# Films that contain gallium, calculated minimum direct gap, surface energy and mean nearest-neighbour distance

This table holds calculated values of the minimum direct gap, surface energy and mean nearest-neighbour distance for 10 films that contain gallium. All calculations used PBEsol and were run in GPAW.

```
crystal,crystal structure,film,minimum direct gap (eV),surface energy (J/m²),mean nearest-neighbour distance (Å)
LiGaS2(100),Pna2_1,6.5 Å,2.5,0.5,2.2465
Al2GaAs3(11-20),P3m1,4.0 Å,1.9,0.6,2.4039
GaAuTe2(11-20),R3m,4.4 Å,1.5,0.1,2.6054
Ga4As3P(010),Cm,8.0 Å,1.4,0.7,2.4041
GaInSeS(100),Pmn2_1,3.9 Å,1.3,0.2,2.4669
GaInAs2(010),Cm,8.3 Å,1.0,0.6,2.4977
AlGa4As5(100),Imm2,8.1 Å,1.0,0.7,2.4462
Ga3In2As5(100),C2,13.9 Å,0.9,0.8,2.5203
GaInSb2(11-20),P3m1,11.1 Å,0.8,0.4,2.6808
Ga2Se3(0001),R-3c,8.8 Å,0.7,0.0,2.5555
```

At the top of the range in minimum direct gap sits LiGaS2(100) with 2.5 eV, and at the bottom Ga2Se3(0001) with 0.7 eV. As a rule, the minimum direct gap tends to be smaller where the mean nearest-neighbour distance is larger. An example that does not fit is GaAuTe2(11-20), whose mean nearest-neighbour distance (2.6054 Å) is larger than that of AlGa4As5(100) (2.4462 Å), although its minimum direct gap (1.5 eV) is larger than that of AlGa4As5(100) (1.0 eV). If we take only the 4 crystals that contain indium, the mean minimum direct gap is 1.0 eV, compared with 1.5 eV for the remaining ones.